This table lists the estimated Vickers hardness, lattice parameter c and elastic constant C44 of 12 crystals of space group P31m, which I calculated with PET-MAD-S 1.6 in UPET.

\begin{tabular}{lrrr}
\hline
crystal & estimated Vickers hardness (GPa) & c (Å) & C44 (GPa) \\
\hline
AlGa3In2N6 & 14 & 5.324 & 78.6 \\
Al6P5N & 8 & 6.116 & 47.4 \\
Al5GaSb6 & 4 & 7.166 & 22.2 \\
Al3Ga2InP6 & 7 & 6.425 & 36.9 \\
AlB5P5N & 20 & 5.355 & 115.3 \\
Al3Ga2InSb6 & 4 & 7.232 & 21.7 \\
Al5GaAs6 & 6 & 6.599 & 32.0 \\
Al2Ga3InN6 & 16 & 5.193 & 93.2 \\
Al5GaP6 & 7 & 6.354 & 39.9 \\
Al5GaN6 & 19 & 5.023 & 112.5 \\
Si2GeSn & 6 & 6.736 & 32.4 \\
Ga6SbAs5 & 6 & 6.696 & 32.1 \\
\hline
\end{tabular}

Crystals with a higher estimated Vickers hardness mostly have a higher elastic constant C44 as well. Averaged over the 5 crystals that contain nitrogen, the estimated Vickers hardness is 15 GPa. For the rest it is 6 GPa.